### Computed distance to the site's neighbours, substitution energy and gap between filled and empty levels of selected lead-doped crystals that contain oxygen

The distance to the site's neighbours, substitution energy and gap between filled and empty levels given here for 9 lead-doped crystals that contain oxygen are calculated values (r2SCAN, the unnamed code).

\begin{tabular}{lrrrrr}
\hline
crystal & crystal structure & defect & mean distance to neighbours (Å) & substitution energy (eV) & gap between filled and empty levels (eV) \\
\hline
Li2NbBiO6 & R3 & Pb-doped, cell of 70 atoms & 2.275 & 1.38 & 0.000 \\
Ag2O3 & Fdd2 & Pb-doped, cell of 30 atoms & 2.175 & -2.41 & 0.000 \\
Sc2O3 & C2/m & Pb-doped, cell of 30 atoms & 2.316 & 8.55 & 0.000 \\
AlGaO3 & R3c & Pb-doped, cell of 40 atoms & 2.243 & 8.66 & 0.231 \\
Zn3Al2SnO8 & Cm & Pb-doped, cell of 28 atoms & 2.191 & 7.46 & 0.000 \\
GeNi2O4 & spinel & Pb-doped, cell of 28 atoms & 2.075 & 3.03 & 0.538 \\
Ca2SnO4 & Pbam & Pb-doped, cell of 28 atoms & 2.199 & 2.60 & 2.838 \\
Sr4SnO6 & R-3c & Pb-doped, cell of 44 atoms & 2.199 & 2.70 & 3.129 \\
Ca2NbBiO6 & Amm2 & Pb-doped, cell of 40 atoms & 2.584 & 4.11 & 3.447 \\
\hline
\end{tabular}

In this set of crystals, the distance to the site's neighbours does not follow the gap between filled and empty levels in any clear way.

Only neutral defects are considered, with the pure elements as reservoirs for the exchanged atoms.